For 12 crystals that contain germanium, the table gives the minimum direct gaps calculated with PBE in SIESTA 5.4.2. Relaxation of the structures had been done with PBEsol in advance. The column for mean atomic mass is derived from the formula alone.

| crystal | structure | mean atomic mass (u) | minimum direct gap (eV) |
|---|---|---|---|
| Si3GeO8 | P321 | 23.74 | 4.610 |
| SiGeO4 | P2 | 27.45 | 4.274 |
| ZrHfGe2O8 | I-4m2 | 45.25 | 4.250 |
| Hf2TiGeO8 | P-42m | 50.46 | 2.905 |
| SiGeO4 | P-42_1m | 27.45 | 2.809 |
| ZrGe2SnO6 | R3m | 45.12 | 2.588 |
| TiGeO4 | P-42_1m | 30.75 | 1.421 |
| ZrHfGe2O8 | Pmm2 | 45.25 | 1.183 |
| Ag6WGeS8 | Pm | 72.51 | 1.130 |
| GeSnO4 | Pmn2_1 | 42.56 | 0.797 |
| SiGePbN4 | Pm | 51.99 | 0.556 |
| Si10Ge5Pb | P1 | 53.20 | 0.408 |

The largest minimum direct gap in the table belongs to Si3GeO8 (4.610 eV), the smallest to Si10Ge5Pb (0.408 eV). Minimum direct gap and mean atomic mass tend to move in opposite directions here: a higher mean atomic mass mostly comes with a smaller minimum direct gap.

Hf2TiGeO8 and GeSnO4 go against this tendency. The mean atomic mass of Hf2TiGeO8 is higher (50.46 u against 42.56 u), but its minimum direct gap is larger (2.905 eV against 0.797 eV). Similarly, the mean atomic mass of ZrHfGe2O8 (I-4m2) (45.25 u) is higher than that of TiGeO4 (30.75 u), and yet the minimum direct gap of ZrHfGe2O8 (I-4m2), 4.250 eV, is larger than the 1.421 eV of TiGeO4. Averaged over the 9 crystals that contain oxygen, the minimum direct gap is 2.760 eV. For the rest it is 0.698 eV.